Density and band gap of crystals of space group P6_3/mmc

Here we turn to 10 crystals of space group P6_3/mmc. Their density and band gap, as calculated with r2SCAN in the unnamed code, are listed in the table that follows.

```
crystal,density (g/cm³),band gap (eV)
SnSe2,6.5,0.0
K3P,1.8,0.6
KBr,2.2,4.8
KF,2.1,6.0
KCl,1.6,5.3
La,6.2,0.0
SrPtAs,8.3,0.0
Ir3Mo,19.4,0.0
KI,2.5,4.3
PbSe,6.6,1.5
```

We can see a general tendency here: where the density is higher, the band gap is mostly smaller. Looking closely, KBr and K3P do not fit the pattern. The density is 2.2 g/cm³ for KBr and 1.8 g/cm³ for K3P, while the band gap is 4.8 eV for KBr and 0.6 eV for K3P, so the band gap of KBr is larger. If we separate out the 5 crystals that contain potassium, their mean band gap comes to 4.2 eV, compared with 0.3 eV for the others.